# Computed mean nearest-neighbour distance and formation energy of crystals of three elements

Calculations with PBE in GPAW gave mean nearest-neighbour distance and formation energy for 12 crystals of three elements. The table collects the results. The mean atomic mass is not a calculated result. It follows from the formula.

| crystal | structure | mean nearest-neighbour distance (Å) | formation energy (eV/atom) | mean atomic mass (u) |
|---|---|---|---|---|
| Ga3TlAu2 | Fmm2 | 2.76 | -0.09 | 134.6 |
| LiTaRu2 | Heusler | 2.65 | -0.17 | 97.5 |
| W3MoSi8 | P2/m | 2.61 | -0.37 | 72.7 |
| AlNiAg | R3m | 2.53 | -0.10 | 64.5 |
| NiPdSi2 | Pmn2_1 | 2.36 | -0.47 | 55.3 |
| AlCuS2 | P6_3/mmc | 2.23 | -0.72 | 38.7 |
| CoCuP4 | P-1 | 2.22 | -0.23 | 41.1 |
| TaSbC2 | P6_3mc | 2.11 | 0.61 | 81.7 |
| TiTaN2 | P-6 | 2.07 | -1.29 | 64.2 |
| Nb2SiN3 | P-3m1 | 2.06 | -0.67 | 42.7 |
| Na3LiC4 | Pmm2 | 1.88 | 0.14 | 15.5 |
| HfSiO4 | F-43m | 1.69 | -2.97 | 45.1 |

Where the mean atomic mass is higher, the mean nearest-neighbour distance is usually larger too. The tendency fails for TaSbC2 and NiPdSi2. The mean atomic mass is 81.7 u for TaSbC2 and 55.3 u for NiPdSi2. The mean nearest-neighbour distance is 2.11 Å for TaSbC2 and 2.36 Å for NiPdSi2, so that of TaSbC2 is smaller. At 2.76 Å, Ga3TlAu2 has the largest mean nearest-neighbour distance in the table. At the other end stands HfSiO4, with 1.69 Å.